Calculated density, lattice parameter a, density of states near the Fermi level and Fermi velocity for crystals with the half-Heusler structure

The 14 crystals with the half-Heusler structure in the table below are compared by their density, lattice parameter a, density of states near the Fermi level and Fermi velocity. Every entry is a calculated value, obtained with revTPSS as implemented in VASP 6.6.1.

| crystal | density (g/cm³) | a (Å) | DOS within 0.2 eV of the Fermi level (states/eV per atom) | mean Fermi velocity (×10⁵ m/s) |
|---|---|---|---|---|
| MgAgSb | 6.18 | 6.4874 | 0.16 | 7.1 |
| PtIrSi | 15.55 | 5.6194 | 0.28 | 10.9 |
| ZnAgSb | 7.74 | 6.3261 | 0.30 | 10.0 |
| CdAgSb | 8.04 | 6.5626 | 0.31 | 9.1 |
| PtRhSi | 12.30 | 5.6057 | 0.32 | 9.2 |
| MnCoTe | 8.33 | 5.7747 | 0.40 | 4.9 |
| MgPdSb | 6.78 | 6.2761 | 0.40 | 8.3 |
| MgPtSb | 9.16 | 6.2785 | 0.41 | 8.3 |
| PdPtSi | 12.05 | 5.6644 | 0.46 | 6.3 |
| CoPtSi | 11.60 | 5.4462 | 0.46 | 6.3 |
| MgNiSb | 6.26 | 6.0114 | 0.47 | 7.0 |
| MnCoS | 6.24 | 5.3767 | 0.65 | 2.4 |
| NbNiSi | 6.74 | 5.6157 | 0.87 | 3.3 |
| NbCoSb | 8.78 | 5.9144 | 1.43 | 2.2 |

The density of states near the Fermi level ranges from 0.16 states/eV per atom for MgAgSb to 1.43 states/eV per atom for NbCoSb. The table points to an inverse tendency: the density of states near the Fermi level mostly declines as the Fermi velocity grows. The trend fails for PtRhSi against MgAgSb: PtRhSi leads in Fermi velocity (9.2 ×10⁵ m/s against 7.1 ×10⁵ m/s), but its density of states near the Fermi level is higher (0.32 states/eV per atom against 0.16 states/eV per atom). The density of states near the Fermi level shows no uniform trend in the series MgNiSb 0.47 states/eV per atom, MgPdSb 0.40 states/eV per atom, MgPtSb 0.41 states/eV per atom, even though only one element descends through its group.